Crystals of space group Pmn2_1: density, formation energy and volume per atom

For 10 crystals of space group Pmn2_1, density, formation energy and volume per atom were computed with PBE, using the unnamed plane-wave code, and are collected below. The mean atomic mass follows from the formula alone and is not an output of the runs.

| crystal | density (g/cm³) | mean atomic mass (u) | formation energy (eV/atom) | volume per atom (Å³) |
|---|---|---|---|---|
| WBiAs | 11.3 | 155.9 | 0.42 | 22.91 |
| AgPtSnSb | 10.4 | 135.9 | -0.16 | 21.69 |
| AlCoAgSb | 7.6 | 78.9 | 0.03 | 17.21 |
| CoAgGe2 | 7.7 | 78.0 | 0.08 | 16.79 |
| ZrHfN | 9.9 | 94.6 | -1.22 | 15.89 |
| ZrTaIr2Si2 | 12.7 | 118.8 | -0.96 | 15.53 |
| CoAgSi2 | 6.1 | 55.7 | 0.02 | 15.18 |
| PtIrSi2 | 12.4 | 110.9 | -0.73 | 14.88 |
| CaSO4 | 2.7 | 22.7 | -2.16 | 13.75 |
| TiWO4 | 7.4 | 49.3 | -2.41 | 11.04 |

On the whole, formation energy and volume per atom rise together. Where the formation energy is higher, the volume per atom is mostly larger too. An exception is CoAgGe2 against AgPtSnSb. Its formation energy is higher (0.08 eV/atom against -0.16 eV/atom), yet its volume per atom is smaller (16.79 Å³ against 21.69 Å³).

A further pair goes against the trend as well. Compared with ZrHfN, CoAgSi2 has the higher formation energy, 0.02 eV/atom against -1.22 eV/atom, but its volume per atom, at 15.18 Å³, is smaller than the 15.89 Å³ of ZrHfN. At the top of the range sits WBiAs, with a formation energy of 0.42 eV/atom. TiWO4 is at the bottom with -2.41 eV/atom. Those that contain silver, 4 in number, average a formation energy of -0.01 eV/atom. For the other crystals the mean is -1.18 eV/atom.